Density and volume per atom of elemental crystals from calculation

Below are 6 elemental crystals. Their density and volume per atom come from PW91 calculations carried out in ABINIT.

```
crystal  structure  density (g/cm³)  volume per atom (Å³)
Au             hcp             18.1                 18.05
Pb             hcp             10.8                 31.75
Cu          I4/mmm              8.8                 12.04
Sb             hcp              7.3                 27.53
Zr             hcp              6.5                 23.28
Al             fcc              2.7                 16.60
```

The volume per atom ranges from 12.04 Å³ for Cu to 31.75 Å³ for Pb. Knowing the volume per atom of a crystal in this table says little about its density. Mean atomic mass in u, divided by volume per atom in Å³ and multiplied by 1.6605, gives the density in g/cm³.